# Calculated degrees of spin polarisation near the Fermi level of crystals that contain aluminium

The table below lists the degrees of spin polarisation near the Fermi level of 11 crystals that contain aluminium, calculated with RPBE in SIESTA 5.4.2. The structures used here come from an earlier relaxation with PBEsol, a different method. The mean atomic mass is not a calculated result. It follows directly from the formula.

```
crystal,mean atomic mass (u),degree of spin polarisation (%)
Y2AlFe2Sb (Amm2),73.04,9.4
MnAl2Ru (P4/mmm),52.49,46.5
AlRuBi2O6 (R-3),64.20,89.7
MnAlFeCo (F-43m),49.17,96.4
Mn2AlCu (Pmmm),50.10,43.0
La2AlRuO6 (P4/mmm),50.19,24.1
MnAlFePt (F-43m),83.21,77.2
AlCo2Rh (R-3m),61.94,31.6
AlFe2Cu (Pmmm),50.55,27.4
Y2Mn2AlSb (Amm2),72.74,28.2
Al2FeRu (P4/mmm),52.72,53.1
```

The mean atomic mass does not follow the degree of spin polarisation near the Fermi level in any clear way here.